Point defects in crystals that contain magnesium: maximum atomic spin moment and maximum gap near the Fermi level

The table below gives the maximum atomic spin moment and maximum gap near the Fermi level of 14 point defects in crystals that contain magnesium, calculated with HSE06 in VASP. Before these calculations, the structures had been relaxed with PBE, which is not the method used for the values here.

```
crystal    crystal structure                                                               defect  max. spin moment of an atom (μB)  max. gap near the Fermi level (eV)
MgZnO2                   R3m   Fe-doped, +3% biaxial strain in the (0001) plane, cell of 28 atoms                             3.607                                 1.8
MgNiO2                  R-3m                                         Ni vacancy, cell of 27 atoms                             1.592                                 3.9
MgZn2CdO4                 Pm                                                               25% Cu                             0.777                                 2.2
MgAlInO4                 R3m                                         Al vacancy, cell of 27 atoms                             0.655                                 2.2
SrMg2FeH8              P-3m1                           H vacancy (next to 1 Fe), cell of 35 atoms                             0.650                                 2.3
MgRh2O4               spinel                                         Rh vacancy, cell of 27 atoms                             0.623                                 1.0
Mg5ZnO6                 P2/m                                                              8.33% N                             0.492                                 3.3
Mg4GeSnO8               P3m1                                           Ag-doped, cell of 28 atoms                             0.453                                 1.7
MgAlGaO4                Imma                                           Bi-doped, cell of 28 atoms                             0.344                                 2.4
MgO                   I4/mmm   P-doped, +0.8% biaxial strain in the (001) plane, cell of 54 atoms                             0.332                                 3.3
MgZn5S6                 P3m1                                            P-doped, cell of 36 atoms                             0.312                                 2.3
MgCd2Se2S               Imm2  As-doped, −1.2% biaxial strain in the (001) plane, cell of 30 atoms                             0.261                                 1.2
MgTe                wurtzite                                           In-doped, cell of 36 atoms                             0.246                                 1.6
CsMgCl3             P6_3/mmc                                    Cs interstitial, cell of 31 atoms                             0.132                                 4.6
```

Of all the crystals listed, Fe-doped MgZnO2 has the largest maximum atomic spin moment (3.607 μB) and the Cs interstitial in CsMgCl3 the smallest (0.132 μB). If you look for a link between maximum gap near the Fermi level and maximum atomic spin moment in these data, you will not find a clear one.